Calculated densities of states near the Fermi level of crystals of three elements

Calculated with MGGAC in VASP, the densities of states near the Fermi level of 6 crystals of three elements are collected in the table below. Before these calculations, all structures were relaxed with r2SCAN. Unlike the other columns, the mean atomic mass comes from the formula rather than from the calculations.

```
crystal  structure  mean atomic mass (u)  DOS within 0.2 eV of the Fermi level (states/eV per atom)
AlMoO4        Cmmm                 31.15                                                        0.2
Ag3SF2        Immm                 65.61                                                        0.3
WMo3N4       P-6m2                 65.96                                                        0.5
AlGaRu2    Heusler                 74.71                                                        0.8
Ge3Sn2C       P3m1                 77.89                                                        0.1
PtSnTe4       P2/m                137.36                                                        0.4
```

In this table, the mean atomic mass and the density of states near the Fermi level show no clear relation. Of all entries, AlGaRu2 shows the highest density of states near the Fermi level and Ge3Sn2C the lowest, with 0.8 states/eV per atom and 0.1 states/eV per atom respectively.